## Substitution energy, change in volume per atom and distance to the site's neighbours of rhenium-doped crystals

MACE-MPA-0+D3(BJ) calculations in MACE supply the substitution energy, change in volume per atom and distance to the site's neighbours for the 8 rhenium-doped crystals of this table.

```
crystal      crystal structure                      defect  substitution energy (eV)  change in volume (%)  mean distance to neighbours (Å)
Mo2TeS3                   P3m1  Re-doped, cell of 24 atoms                      1.28                   1.2                           2.3956
ZnS                   wurtzite  Re-doped, cell of 48 atoms                      3.71                  -0.2                           2.2682
Mo4Te3Se2S3               P3m1  Re-doped, cell of 36 atoms                      1.38                  -0.3                           2.6154
Mo4SeS7                     Pm  Re-doped, cell of 24 atoms                      1.25                   1.2                           2.3916
MoS2                  P6_3/mmc  Re-doped, cell of 24 atoms                      1.28                   1.4                           2.3885
WMoSe2S2                  P3m1  Re-doped, cell of 24 atoms                      1.42                   0.6                           2.4474
Mo2SeS3                  P-6m2  Re-doped, cell of 36 atoms                      1.33                   0.3                           2.4579
WMo3S8                    Pmm2  Re-doped, cell of 24 atoms                      1.25                   1.5                           2.3872
```

Crystals with a higher substitution energy tend to have a smaller change in volume per atom, though not in every case. Compared with Re-doped Mo4SeS7, Re-doped MoS2 has the higher substitution energy (1.28 eV against 1.25 eV) and still the larger change in volume per atom (1.4 % against 1.2 %). All defects are treated as neutral. Their energies refer to atoms exchanged with the pure elements.